Values of surface energy, minimum direct gap and mean nearest-neighbour distance in films that contain zirconium

What follows is a table of surface energy, minimum direct gap and mean nearest-neighbour distance for 21 films that contain zirconium, computed with PBE in VASP.

\begin{tabular}{lrrrrr}
\hline
crystal & crystal structure & film & surface energy (J/m²) & minimum direct gap (eV) & mean nearest-neighbour distance (Å) \\
\hline
ZrTiS4(010) & P2\_1/m & 3.7 Å & 0.19 & 1.552 & 2.32 \\
ZrSnSe4(110) & Imma & 10.9 Å & 0.19 & 0.621 & 2.61 \\
ZrSO(100) & P4/nmm & 3.6 Å & 0.29 & 2.256 & 2.26 \\
ZrHfS4(100) & I-4m2 & 7.6 Å & 0.35 & 1.275 & 2.45 \\
ZrTiO4(110) & Pmc2\_1 & 7.2 Å & 0.36 & 3.415 & 1.88 \\
ZrSeS(110) & Imma & 10.7 Å & 0.41 & 0.631 & 2.53 \\
Na4ZrCO6(100) & C2 & 9.3 Å & 0.46 & 3.016 & 1.82 \\
Zr2SiSnO8(100) & I-4m2 & 10.2 Å & 0.56 & 2.678 & 1.86 \\
ZrHf3O8(010) & Immm & 6.9 Å & 0.75 & 3.983 & 2.00 \\
ZrSiO4(001) & I4\_1/a & 8.0 Å & 0.84 & 4.091 & 1.74 \\
ZrO2(100) & P4\_2/nmc & 7.2 Å & 0.87 & 3.556 & 2.02 \\
ZrHfO4(010) & P2\_1/m & 7.2 Å & 0.90 & 3.649 & 2.02 \\
SrZrO3(100) & Pnma & 5.9 Å & 0.97 & 3.297 & 2.10 \\
Sr2ZrTiO6(100) & I4/m & 8.5 Å & 0.97 & 2.867 & 2.06 \\
Y2ZrCdO6(001) & P2\_1/c & 5.8 Å & 0.99 & 2.293 & 2.07 \\
Ce2ZrO6(10-10) & P-3m1 & 6.6 Å & 1.08 & 1.885 & 2.12 \\
Sr2ZrHfO6(100) & I4/m & 11.6 Å & 1.09 & 3.871 & 2.13 \\
Zr2Rh2BiSb(11-20) & R3m & 4.5 Å & 1.33 & 0.420 & 2.57 \\
ZrHfNi2Sn2(11-20) & R3m & 4.3 Å & 1.66 & 0.372 & 2.50 \\
Li2ZrO3(010) & C2/c & 13.6 Å & 2.23 & 2.988 & 2.00 \\
MgZrN2(11-20) & R-3m & 9.7 Å & 2.31 & 1.497 & 2.11 \\
\hline
\end{tabular}

Of the crystals in the table, ZrSiO4(001) has the largest minimum direct gap (4.091 eV) and ZrHfNi2Sn2(11-20) the smallest minimum direct gap (0.372 eV). There is a tendency for a larger minimum direct gap to go with a smaller mean nearest-neighbour distance. It is a tendency, not a strict rule. Compare Sr2ZrHfO6(100) with Zr2SiSnO8(100): the minimum direct gap is 3.871 eV for Sr2ZrHfO6(100) and 2.678 eV for Zr2SiSnO8(100), so Sr2ZrHfO6(100) has the larger minimum direct gap. Even so, its mean nearest-neighbour distance of 2.13 Å is larger than the 1.86 Å of Zr2SiSnO8(100). A further case is ZrHfO4(010) compared with Na4ZrCO6(100). Its minimum direct gap is larger, 3.649 eV rather than 3.016 eV, while its mean nearest-neighbour distance is larger, 2.02 Å rather than 1.82 Å. Among the 14 crystals that contain oxygen, the minimum direct gap averages 3.132 eV, while the other crystals average 0.910 eV.